The formation energy and minimum direct gap were calculated for 13 crystals of three elements. The method is PBE. The program is GPAW 26.7.0.

```
crystal    structure  formation energy (eV/atom)  minimum direct gap (eV)
MgHfO3           R3c                     -3.1340                     5.14
LiZnF3          Pnma                     -2.5179                     4.00
Cs3RbCl4        Cmmm                     -1.9573                     4.94
NaLiTe        P4/nmm                     -1.0004                     2.26
Zr3Si3N8        Imm2                     -0.9523                     1.30
HfSnS4            Pc                     -0.8058                     0.71
Al2PN         Pmc2_1                     -0.8043                     0.71
Pb5SeS4         C2/m                     -0.5486                     0.42
Be3Cd5Te8         Cm                     -0.3698                     1.11
B2SbN3            Cm                     -0.3463                     0.70
GeSnSe2          R3m                     -0.3215                     0.32
Al3InSb4          Pm                     -0.1521                     0.67
HfSiC2            Pm                     -0.1462                     0.56
```

The minimum direct gap and the formation energy tend to move in opposite directions. A larger minimum direct gap mostly goes with a lower formation energy. The tendency does not hold for B2SbN3 and Pb5SeS4. The minimum direct gap of B2SbN3 is larger (0.70 eV, against 0.42 eV for Pb5SeS4). Its formation energy is higher (-0.3463 eV/atom, against -0.5486 eV/atom). The formation energy is highest for HfSiC2 (-0.1462 eV/atom) and lowest for MgHfO3 (-3.1340 eV/atom).